**Summary of mean nearest-neighbour distance, formation energy, elastic constant C11 and elastic constant C33 for crystals that contain cobalt**

The table lists the mean nearest-neighbour distance, formation energy, elastic constant C11 and elastic constant C33 of 12 crystals that contain cobalt, calculated with MACE-MPA-0 in MACE.

| crystal | structure | mean nearest-neighbour distance (Å) | formation energy (eV/atom) | C11 (GPa) | C33 (GPa) |
|---|---|---|---|---|---|
| CoNiPt | P3m1 | 2.532 | 0.0036 | 386.7 | 346.2 |
| Al2CoPt | P4/mmm | 2.590 | -0.7565 | 299.4 | 225.9 |
| CrFe2CoNi8 | P4/mmm | 2.501 | -0.0390 | 297.3 | 319.2 |
| MnCoNi3Pt3 | P4mm | 2.585 | -0.1178 | 291.6 | 276.5 |
| Al2CoMo | P4/mmm | 2.520 | -0.3395 | 254.6 | 202.6 |
| CoCuPt | P6_3/mmc | 2.484 | 0.0997 | 248.0 | 375.4 |
| TiTaCo2 | P4/mmm | 2.621 | -0.2372 | 242.1 | 193.4 |
| ScCo4Si | P-6m2 | 2.425 | -0.3519 | 236.2 | 272.4 |
| MnCo3 | P4/mmm | 2.449 | 0.0610 | 164.0 | 199.4 |
| CoNiP2 | P4/mmm | 2.449 | -0.0399 | 162.3 | 178.3 |
| TiCoSi2Ge2 | R3m | 2.401 | -0.2783 | 161.4 | 228.1 |
| ZrCoSi2Ge2 | R3m | 2.414 | -0.3403 | 159.3 | 245.3 |

On the whole, the elastic constant C11 rose with the mean nearest-neighbour distance, though not in every case. TiTaCo2 and CrFe2CoNi8 went against this. TiTaCo2 had the larger mean nearest-neighbour distance, 2.621 Å against 2.501 Å, but its elastic constant C11, 242.1 GPa, was lower than the 297.3 GPa of CrFe2CoNi8.

Averaged over the 4 crystals that contain platinum, the elastic constant C11 was 306.4 GPa, compared with 209.7 GPa for the others. The lowest elastic constant C11 in the table belonged to ZrCoSi2Ge2 (159.3 GPa), the highest to CoNiPt (386.7 GPa).

These calculations did not show whether all of these crystals can be made, and some exist only on paper.